**Nickel-doped crystals that contain silicon: gap between filled and empty levels, distance to the site's neighbours and change in volume per atom**

We calculated the gap between filled and empty levels, distance to the site's neighbours and change in volume per atom of 7 nickel-doped crystals that contain silicon with PBEsol, using the unnamed plane-wave code. The results are collected in the table.

```
crystal,crystal structure,defect,gap between filled and empty levels (eV),mean distance to neighbours (Å),change in volume (%)
Si,Cmcm,"Ni-doped, cell of 36 atoms",0.0,2.2507,-1.13
SiGe,zinc blende,"Ni-doped, cell of 54 atoms",0.0,2.2859,-0.53
SiC,P3m1,"Ni-doped, cell of 70 atoms",0.0,1.9389,0.14
CdSiP2,I-42d,"Ni-doped, cell of 40 atoms",0.1,2.2332,-2.33
K2Ag2SiGeO6,C2,"Ni-doped, cell of 36 atoms",0.4,1.9480,-2.34
LiSiBO4,I-4,"Ni-doped, cell of 35 atoms",0.9,1.8117,4.76
SiN2,Pa-3,"Ni-doped, cell of 48 atoms",1.7,1.9220,0.26
```

As a tendency, a larger gap between filled and empty levels went with a smaller distance to the site's neighbours in this table. The trend did not hold for Ni-doped CdSiP2 and Ni-doped SiC: Ni-doped CdSiP2 had the larger gap between filled and empty levels (0.1 eV, against 0.0 eV for Ni-doped SiC), but its distance to the site's neighbours, 2.2332 Å, was larger than that of Ni-doped SiC, 1.9389 Å. The largest distance to the site's neighbours in the table was found for Ni-doped SiGe, at 2.2859 Å. The smallest distance to the site's neighbours was that of Ni-doped LiSiBO4, at 1.8117 Å.